# Calculated maximum gap near the Fermi level and maximum shift of a host atom: point defects in crystals that contain oxygen

For 12 point defects in crystals that contain oxygen, we calculated the maximum gap near the Fermi level and maximum shift of a host atom with LDA, using VASP. The results are collected in the table.

| crystal | crystal structure | defect | max. gap near the Fermi level (eV) | max. shift of a host atom (Å) |
|---|---|---|---|---|
| SiGeN2O | Cc | Si-on-Ge antisite, cell of 30 atoms | 3.975 | 0.2 |
| LaYO3 | P3m1 | La vacancy, cell of 29 atoms | 4.052 | 0.6 |
| Si3GeO8 | C2/m | O vacancy (site 3 of 3), cell of 35 atoms | 3.036 | 0.2 |
| PbTiO3 | P4mm | Ti vacancy, cell of 29 atoms | 0.746 | 1.2 |
| Mg2ZnO3 | P2/m | O vacancy (site 3 of 4), cell of 23 atoms | 1.466 | 0.3 |
| YScSi2O7 | C2 | Si vacancy, cell of 32 atoms | 2.219 | 1.4 |
| GaInO3 | R3c | Ga vacancy, cell of 39 atoms | 1.997 | 0.2 |
| HfSnO4 | P2_1/m | Hf vacancy, cell of 23 atoms | 1.987 | 0.3 |
| Al2O3 | C2/m | Al vacancy (6-fold site), cell of 29 atoms | 4.938 | 0.4 |
| Ba2TaAlO6 | P4/mmm | O interstitial, cell of 31 atoms | 0.297 | 0.7 |
| Na3ClO | Pm-3m | O vacancy, cell of 34 atoms | 1.194 | 0.1 |
| TaAlSi2O8 | I-4m2 | Al-on-Si antisite (site 2 of 2), cell of 24 atoms | 4.384 | 0.1 |

The maximum gap near the Fermi level and the maximum shift of a host atom vary here without any evident relation to each other.